**Minimum direct gaps of crystals of space group R-3m**

Using VASP 6.6.1, the minimum direct gaps were calculated at the r2SCAN+D3(BJ) level for 7 crystals of space group R-3m, and the values are summarised in the following table. The crystal structures used in these calculations had previously been relaxed with r2SCAN. It should be borne in mind that the mean atomic mass is determined by the formula and not by the calculations.

<table>
<tr><th>crystal</th><th>mean atomic mass (u)</th><th>minimum direct gap (eV)</th></tr>
<tr><td>MgZn4O5</td><td>37</td><td>2.0</td></tr>
<tr><td>NaBiS2</td><td>74</td><td>1.9</td></tr>
<tr><td>Ca2PI</td><td>60</td><td>2.2</td></tr>
<tr><td>Li2HCl</td><td>13</td><td>4.7</td></tr>
<tr><td>Mg3Cd2O5</td><td>38</td><td>2.4</td></tr>
<tr><td>MgZnO2</td><td>30</td><td>3.7</td></tr>
<tr><td>Mg3Zn2O5</td><td>28</td><td>3.6</td></tr>
</table>

Broadly speaking, the minimum direct gap and the mean atomic mass move in opposite directions: where the former is larger, the latter is usually lower. This tendency is not without exceptions. Ca2PI has a larger minimum direct gap than MgZn4O5 (2.2 eV against 2.0 eV), yet its mean atomic mass is higher (60 u against 37 u). The largest minimum direct gap in the table is that of Li2HCl (4.7 eV), and the smallest is that of NaBiS2 (1.9 eV).